**Calculated transverse speed of sound, lattice parameter a and longitudinal speed of sound of crystals of space group Pm-3m that contain tellurium**

Calculations with PET-OMat-S in UPET 0.3.1 were made for 17 crystals of space group Pm-3m that contain tellurium, and the transverse speed of sound, lattice parameter a and longitudinal speed of sound obtained from them are listed below.

```
crystal	transverse speed of sound (km/s)	a (Å)	longitudinal speed of sound (km/s)
Pb4Te3S	1.633	6.45	3.0
Li8TeS3	3.418	5.92	5.5
CdSn3Te4	1.813	6.34	3.3
Hg3PbTe4	1.265	6.27	2.6
Ca4Te3Se	2.445	6.30	4.1
Zn4TeSe3	2.116	5.50	3.8
Sn4Te3S	1.855	6.29	3.3
Sn4TeS3	2.044	6.01	3.9
K3TeF	2.132	5.33	3.6
Cd4Te3S	1.864	6.00	3.5
Cd4TeS3	2.200	5.69	4.1
Li8Te3S	2.462	6.32	4.2
Al4TeS3	2.817	5.41	5.5
Al4Te3S	2.325	5.74	4.2
Sr4TeSe3	2.365	6.42	4.0
HgPb3Te4	1.441	6.48	2.7
Pb4TeS3	1.798	6.17	3.3
```

For the 4 crystals that contain lead, the mean longitudinal speed of sound was 2.9 km/s. For the rest of the table it was 4.1 km/s. As a tendency, the transverse speed of sound increased along with the longitudinal speed of sound across the table. One exception was Sn4TeS3: its longitudinal speed of sound was higher than that of K3TeF (3.9 km/s against 3.6 km/s), yet its transverse speed of sound, 2.044 km/s, was lower than the 2.132 km/s of K3TeF.